The table lists the electron affinity and effective electron mass of 10 sheets that contain tin, calculated with r2SCAN+D3(BJ) in VASP 6.6.1.

```json
[
  {"crystal": "TiSn2S6", "form": "2 layers", "electron affinity (eV)": 5.89, "electron mass (mₑ)": 1.04},
  {"crystal": "ZrSn3Se8", "form": "single layer", "electron affinity (eV)": 5.81, "electron mass (mₑ)": 0.31},
  {"crystal": "SnO2", "form": "2 layers", "electron affinity (eV)": 5.64, "electron mass (mₑ)": 0.30},
  {"crystal": "ZrSn2S6", "form": "single layer", "electron affinity (eV)": 5.61, "electron mass (mₑ)": 0.71},
  {"crystal": "GeSn2Se6", "form": "2 layers", "electron affinity (eV)": 5.52, "electron mass (mₑ)": 0.32},
  {"crystal": "SnSe2", "form": "4 layers", "electron affinity (eV)": 5.28, "electron mass (mₑ)": 0.32},
  {"crystal": "Sn2SeS3", "form": "single layer", "electron affinity (eV)": 5.22, "electron mass (mₑ)": 0.36},
  {"crystal": "SnS2", "form": "2 layers", "electron affinity (eV)": 5.15, "electron mass (mₑ)": 0.39},
  {"crystal": "PtSnSe2S2", "form": "single layer", "electron affinity (eV)": 4.80, "electron mass (mₑ)": 0.45},
  {"crystal": "SnH4N2F2", "form": "single layer", "electron affinity (eV)": 1.92, "electron mass (mₑ)": 0.48}
]
```

TiSn2S6 has the largest effective electron mass in the table at 1.04 mₑ, while SnO2 has the smallest at 0.30 mₑ. Across these crystals, the effective electron mass does not follow the electron affinity in any evident way. The mean effective electron mass is 0.59 mₑ among the 5 crystals that contain sulfur and 0.35 mₑ among the others.